I calculated the lattice parameter a and bulk modulus of 13 crystals of space group P4/mmm that contain cobalt with PBE, using GPAW 26.7.0, and put the results in the table below. I didn't compute the mean atomic mass. It is simply worked out from the formula.

| crystal | a (Å) | bulk modulus (GPa) | mean atomic mass (u) |
|---|---|---|---|
| TaCo2Ru | 3.74 | 256 | 100.0 |
| TaCo2Rh | 3.76 | 250 | 100.4 |
| Al2CoRu | 2.95 | 188 | 53.5 |
| AlCoCu2 | 3.54 | 158 | 53.3 |
| Ga2Co | 2.78 | 116 | 66.1 |
| AlFeCo2 | 2.87 | 187 | 50.2 |
| TaCo2Ag | 4.02 | 206 | 101.7 |
| NbCoRu2 | 3.81 | 256 | 88.5 |
| Ga2CoRu | 2.98 | 191 | 74.9 |
| Al3Co | 2.76 | 106 | 35.0 |
| CoRuSi2 | 2.91 | 232 | 54.0 |
| Al5Co | 2.80 | 99 | 32.3 |
| CoRu2W | 3.79 | 297 | 111.2 |

In general, the bulk modulus and the mean atomic mass go up together here. Where the bulk modulus is higher, the mean atomic mass tends to be higher too. I'd point to NbCoRu2 and TaCo2Ag as one exception. The bulk modulus is 256 GPa for NbCoRu2 and 206 GPa for TaCo2Ag, while the mean atomic mass is 88.5 u for NbCoRu2 and 101.7 u for TaCo2Ag, so the mean atomic mass of NbCoRu2 is lower despite its higher bulk modulus. The 5 crystals that contain aluminium have a mean bulk modulus of 148 GPa, the others one of 226 GPa.